Results for crystals of space group P31m that contain tellurium: volume per atom, formation energy, density and lattice parameter c

I have now computed volume per atom, formation energy, density and lattice parameter c for 9 crystals of space group P31m that contain tellurium with PET-MAD-S 1.6, running UPET, and the results are collected in the following table.

```json
[
  {"crystal": "Mg3Cd3TeSe2S3", "volume per atom (Å³)": 26.8, "formation energy (eV/atom)": -1.103, "density (g/cm³)": 4.1, "c (Å)": 6.8634},
  {"crystal": "Zn5CdTe3Se3", "volume per atom (Å³)": 26.6, "formation energy (eV/atom)": -0.701, "density (g/cm³)": 5.5, "c (Å)": 6.9161},
  {"crystal": "Zn3Hg3Te5Se", "volume per atom (Å³)": 30.9, "formation energy (eV/atom)": -0.393, "density (g/cm³)": 6.8, "c (Å)": 7.3412},
  {"crystal": "ZnCd5Te6", "volume per atom (Å³)": 34.0, "formation energy (eV/atom)": -0.578, "density (g/cm³)": 5.7, "c (Å)": 7.5113},
  {"crystal": "Mg3Cd3Te2SeS3", "volume per atom (Å³)": 27.9, "formation energy (eV/atom)": -1.033, "density (g/cm³)": 4.2, "c (Å)": 6.9729},
  {"crystal": "Zn3Hg3TeSe5", "volume per atom (Å³)": 27.0, "formation energy (eV/atom)": -0.505, "density (g/cm³)": 6.8, "c (Å)": 6.9991},
  {"crystal": "Zn6Te3Se2S", "volume per atom (Å³)": 25.0, "formation energy (eV/atom)": -0.708, "density (g/cm³)": 5.3, "c (Å)": 6.8017},
  {"crystal": "Mg3TeS2", "volume per atom (Å³)": 25.9, "formation energy (eV/atom)": -1.439, "density (g/cm³)": 2.8, "c (Å)": 6.7922},
  {"crystal": "Zn6Te3SeS2", "volume per atom (Å³)": 24.5, "formation energy (eV/atom)": -0.716, "density (g/cm³)": 5.2, "c (Å)": 6.7551}
]
```

- I find the largest lattice parameter c for ZnCd5Te6, at 7.5113 Å, and the smallest lattice parameter c for Zn6Te3SeS2, at 6.7551 Å.
- As far as I can see, the lattice parameter c tends to follow the volume per atom: where the volume per atom is larger, the lattice parameter c is usually larger too.
- I note an exception in Mg3Cd3TeSe2S3 compared with Zn5CdTe3Se3: its volume per atom is larger (26.8 Å³ versus 26.6 Å³), while its lattice parameter c is smaller (6.8634 Å versus 6.9161 Å).
- The 5 crystals that contain sulfur have a mean lattice parameter c of 6.8371 Å, while the others average 7.1919 Å.